Computed mean nearest-neighbour distance, density and formation energy of crystals of three elements

The mean nearest-neighbour distance, density and formation energy given here for 8 crystals of three elements were obtained by calculation, using PBE+D3(BJ) as implemented in VASP. The column with the mean atomic mass is derived from the formula of each crystal rather than calculated.

```
crystal	structure	mean nearest-neighbour distance (Å)	mean atomic mass (u)	density (g/cm³)	formation energy (eV/atom)
Ru2BrCl5	Amm2	2.3722	57.4	4.1	-0.615
WMoS4	C2/m	2.4015	68.0	6.5	-0.980
InAuCl4	C2/m	2.5656	75.6	4.8	-0.737
VSn2Se6	P-3m1	2.6543	84.7	6.0	-0.405
InSb3Te6	Pm	2.9975	124.6	6.6	-0.156
WTeSe	P-3m1	2.6045	130.1	9.8	-0.283
Bi4Te3S3	C2/m	2.8612	131.5	7.2	-0.298
GeBi2I2	R-3m	3.0577	148.9	7.4	-0.319
```

There is a tendency, with some exceptions, for the mean atomic mass to be higher in crystals where the density is higher. Not every pair follows the trend. WMoS4, whose density is higher than that of InAuCl4 (6.5 g/cm³ versus 4.8 g/cm³), has a mean atomic mass of 68.0 u, which is lower than the 75.6 u found for InAuCl4. The lower density of InAuCl4 comes from the space its atoms take up. The volume per atom is 25.97 Å³, against 17.35 Å³ for WMoS4, which more than offsets the heavier atoms. The density hardly separates WMoS4 (6.5 g/cm³) from InSb3Te6 (6.6 g/cm³), whereas the mean atomic mass does: 68.0 u for WMoS4 and 124.6 u for InSb3Te6.